Below we give the effective electron mass and effective hole mass for 13 crystals of four elements, as calculated with r2SCAN+rVV10 in VASP 6.6.1. We relax all crystal structures with rev-vdW-DF2 before these calculations. We derive the mean atomic mass from each formula, independently of the calculations. These calculations do not show whether all of these crystals can be made, and some of them exist only on paper.

```
crystal             electron mass (mₑ)  mean atomic mass (u)  hole mass (mₑ)
AlB3P2N2 (P-6m2)                  0.32                 18.67           0.220
YAlBN3 (Cmcm)                     0.48                 28.12           0.868
GaB3As2N2 (Pmm2)                  0.46                 35.00           0.329
MgGeSn4O6 (P4mm)                  0.37                 55.65           1.667
Ge4TeSe2S (Pm)                    0.28                 76.02           0.299
PtSn2Se2S4 (P-3m1)                0.35                 79.85           1.115
Sr2Pb2SO3 (Fmm2)                  0.35                 83.71           0.329
PdPtSe3S (P2_1)                   0.43                 95.08           0.633
W2Mo2TeSe7 (P3m1)                 0.79                103.33           1.426
WMo3Te5Se3 (P3m1)                 0.66                112.22           0.999
WMoTe2Se2 (P-6m2)                 0.68                115.49           0.637
BePb4Se4S (I4mm)                  0.34                118.58           0.406
GeBi3SbTe7 (P3m1)                 0.17                142.88           0.087
```

The table spans effective hole mass values between 0.087 mₑ, for GeBi3SbTe7, and 1.667 mₑ, for MgGeSn4O6. The effective electron mass and the effective hole mass follow a common trend: where the effective electron mass is larger, the effective hole mass is usually larger too. The trend does not hold for WMoTe2Se2 and MgGeSn4O6. Although the effective electron mass of WMoTe2Se2 is larger (0.68 mₑ against 0.37 mₑ), its effective hole mass is smaller (0.637 mₑ against 1.667 mₑ). For the 3 entries that contain molybdenum, the average effective hole mass comes to 1.021 mₑ, while the remaining entries average 0.595 mₑ.